## Crystals that contain potassium, band gaps

Table of band gaps, calculated with optB86b-vdW in VASP, covering 13 crystals that contain potassium. Structures were relaxed beforehand with PBE. Mean atomic mass comes straight from the formula, not from the calculations.

<table>
<tr><th>crystal</th><th>band gap (eV)</th><th>mean atomic mass (u)</th></tr>
<tr><td>K2HN (R3m)</td><td>0.481</td><td>23.30</td></tr>
<tr><td>KYF4 (R-3m)</td><td>7.071</td><td>34.00</td></tr>
<tr><td>KNb2AlO6 (P4/mmm)</td><td>0.000</td><td>34.79</td></tr>
<tr><td>KScNb2O6 (P4/mmm)</td><td>0.000</td><td>36.59</td></tr>
<tr><td>KAgHN (R3m)</td><td>0.000</td><td>40.50</td></tr>
<tr><td>KNaTaNbO6 (Pmmm)</td><td>1.832</td><td>43.19</td></tr>
<tr><td>K2TaNbO6 (P4/mmm)</td><td>1.769</td><td>44.80</td></tr>
<tr><td>KLaZr2O6 (Pmm2)</td><td>3.300</td><td>45.64</td></tr>
<tr><td>KLaNb2O6 (P4/mmm)</td><td>0.000</td><td>45.98</td></tr>
<tr><td>KZr2BiO6 (Pmm2)</td><td>3.266</td><td>52.65</td></tr>
<tr><td>K2ReBr6 (Fm-3m)</td><td>0.807</td><td>82.65</td></tr>
<tr><td>KI (CsCl type)</td><td>3.242</td><td>83.00</td></tr>
<tr><td>KIn9Co2 (P6/mmm)</td><td>0.000</td><td>99.20</td></tr>
</table>

In this table the band gap and the mean atomic mass show no clear relation. Similar band gap, different mean atomic mass: KLaZr2O6 has 3.300 eV and 45.64 u, KI has 3.242 eV and 83.00 u.